Values of formation energy, density and band gap in a set of crystals of space group Cm that contain sulfur

All entries in the table come from PBE calculations in the unnamed plane-wave code and give the formation energy, density and band gap of 10 crystals of space group Cm that contain sulfur.

| crystal | formation energy (eV/atom) | density (g/cm³) | band gap (eV) |
|---|---|---|---|
| Hf4TeSe2S5 | -1.4042 | 6.39 | 0.16 |
| Mg5HgSe2S4 | -1.1724 | 3.38 | 1.56 |
| Na4SiGeS5O | -1.1225 | 2.20 | 2.18 |
| Ta3SeS3 | -0.8664 | 9.32 | 0.00 |
| Ta3Se2S2 | -0.7789 | 9.72 | 0.00 |
| Zn5Se2S3 | -0.7691 | 4.50 | 1.54 |
| MgZn4HgSe2S4 | -0.7561 | 4.69 | 0.97 |
| Zn4CdSe2S3 | -0.7364 | 4.62 | 1.32 |
| Li4GeCS6 | -0.6634 | 2.07 | 1.26 |
| Zn4Cd2TeSe2S3 | -0.6304 | 4.88 | 0.33 |

Hf4TeSe2S5 sits at the bottom of the formation energy range with -1.4042 eV/atom, and Zn4Cd2TeSe2S3 at the top with -0.6304 eV/atom. The table shows no clear relation between formation energy and density.

The 4 crystals that contain zinc have a mean formation energy of -0.7230 eV/atom, the others one of -1.0013 eV/atom. Ta3Se2S2 and Zn5Se2S3 nearly match in formation energy (-0.7789 eV/atom, -0.7691 eV/atom) but not in density (9.72 g/cm³, 4.50 g/cm³).

Calculations of this kind do not show whether all of these crystals can be made. Some of them exist only on paper.